### Tabulated distance to the site's neighbours, substitution energy and change in volume per atom of ruthenium-doped crystals

Listed below are 7 ruthenium-doped crystals together with their distance to the site's neighbours, substitution energy and change in volume per atom. These values were obtained from PET-OMat-S calculations in UPET 0.3.1.

```json
[
  {"crystal": "CuSbS2", "crystal structure": "Pnma", "defect": "Ru-doped, cell of 32 atoms", "mean distance to neighbours (Å)": 2.3429, "substitution energy (eV)": 1.7, "change in volume (%)": -0.8},
  {"crystal": "TiNbO4", "crystal structure": "Pmma", "defect": "Ru-doped, cell of 24 atoms", "mean distance to neighbours (Å)": 2.0870, "substitution energy (eV)": 5.7, "change in volume (%)": -1.4},
  {"crystal": "CoNiSi4", "crystal structure": "R-3m", "defect": "Ru-doped, cell of 24 atoms", "mean distance to neighbours (Å)": 2.4040, "substitution energy (eV)": 0.7, "change in volume (%)": 3.1},
  {"crystal": "Fe2CoGe", "crystal structure": "F-43m", "defect": "Ru-doped, cell of 32 atoms", "mean distance to neighbours (Å)": 2.5214, "substitution energy (eV)": 1.1, "change in volume (%)": 1.0},
  {"crystal": "FeNiAs4", "crystal structure": "R-3m", "defect": "Ru-doped, cell of 24 atoms", "mean distance to neighbours (Å)": 2.5630, "substitution energy (eV)": -0.1, "change in volume (%)": 1.6},
  {"crystal": "Tc", "crystal structure": "fcc", "defect": "Ru-doped, cell of 27 atoms", "mean distance to neighbours (Å)": 2.7234, "substitution energy (eV)": 0.0, "change in volume (%)": -0.2},
  {"crystal": "MgTiTa2O8", "crystal structure": "P2", "defect": "Ru-doped, cell of 24 atoms", "mean distance to neighbours (Å)": 1.9719, "substitution energy (eV)": 7.3, "change in volume (%)": -1.0}
]
```

The data indicate that substitution energy and distance to the site's neighbours tend to move in opposite directions. A higher substitution energy is mostly accompanied by a smaller distance to the site's neighbours. One exception is Ru-doped Fe2CoGe, compared with Ru-doped CoNiSi4. Although the substitution energy of Ru-doped Fe2CoGe is higher (1.1 eV against 0.7 eV), its distance to the site's neighbours (2.5214 Å) is larger than that of Ru-doped CoNiSi4 (2.4040 Å). Only neutral defects are considered here. Atoms added or removed are exchanged with the pure elements.